Volume per atom, elastic constant C12 and transverse speed of sound across crystals that contain aluminium

The table lists volume per atom, elastic constant C12 and transverse speed of sound for 14 crystals that contain aluminium, calculated with PBEsol in the unnamed code. Mean atomic masses follow from the chemical formulas and are not results of the calculations.

```
crystal     structure  volume per atom (Å³)  C12 (GPa)  transverse speed of sound (km/s)  mean atomic mass (u)
Ti2AlCuO6          R3                 9.701      189.6                             4.099                 28.23
TiAlNi2       Heusler                12.372      154.6                             3.323                 48.06
Al3GaO6           R-3                 9.335      137.1                             5.188                 24.67
AlW3            Pm-3n                15.194      134.0                             3.102                144.63
Al2InN3         P-3m1                 9.701      133.5                             5.060                 35.13
Al4Co2AgRu     I4/mmm                12.768      105.3                             3.657                 54.34
Al3NiPt          P3m1                14.739      103.1                             3.288                 66.94
TaVAl6         P4/mmm                15.016      100.4                             4.446                 49.22
TiAl5AgMo      P4/mmm                15.362       92.3                             3.841                 48.32
Ta2Al3Cu         R-3m                14.715       78.0                             3.674                 84.40
Ba3AlO5        I4/mcm                16.398       45.8                             2.550                 57.66
Al3GaInSb5        R3m                30.097       32.1                             2.385                 87.43
AlGaBi2           R3m                31.899       28.5                             1.789                128.67
AlGa4Sb5        I-4m2                28.663       19.9                             2.415                 91.47
```

A higher elastic constant C12 generally goes with a smaller volume per atom in this set. An exception: the elastic constant C12 of AlW3 is higher than that of Ta2Al3Cu (134.0 GPa against 78.0 GPa), whereas its volume per atom is larger (15.194 Å³ against 14.715 Å³).